This table contains 9 crystals that contain nickel. For each, the linear thermal expansion coefficient at 300 K, Poisson's ratio, elastic constant C12 and Debye temperature were calculated with PET-OMAD-S in UPET 0.3.1.

| crystal | structure | linear thermal expansion at 300 K (×10⁻⁶/K) | Poisson's ratio | C12 (GPa) | elastic Debye temperature (K) |
|---|---|---|---|---|---|
| CaNi2As2 | I4/mmm | 20.64 | 0.328 | 39 | 315.0 |
| LaNi2 | cubic Laves | 15.99 | 0.383 | 97 | 236.8 |
| AlNi | CsCl type | 14.04 | 0.325 | 140 | 467.8 |
| Ni3Pb | Cu3Au type | 12.31 | 0.333 | 130 | 317.4 |
| InNi | P6/mmm | 12.03 | 0.322 | 101 | 303.6 |
| NiSi2 | fluorite | 11.35 | 0.356 | 125 | 453.3 |
| ZrNiSn | half-Heusler | 9.20 | 0.266 | 69 | 368.6 |
| NiAs2 | Pa-3 | 8.77 | 0.309 | 76 | 358.1 |
| TiNiGe | half-Heusler | 8.69 | 0.266 | 98 | 472.5 |

Of all entries, CaNi2As2 has the largest linear thermal expansion coefficient at 300 K (20.64 ×10⁻⁶/K) and TiNiGe the smallest linear thermal expansion coefficient at 300 K (8.69 ×10⁻⁶/K). The linear thermal expansion coefficient at 300 K and the Poisson's ratio tend to rise together: where the linear thermal expansion coefficient at 300 K is larger, the Poisson's ratio is mostly higher as well. Compared with NiSi2, AlNi has a larger linear thermal expansion coefficient at 300 K (14.04 ×10⁻⁶/K against 11.35 ×10⁻⁶/K) but a Poisson's ratio that is lower (0.325 against 0.356). This pair runs against the tendency.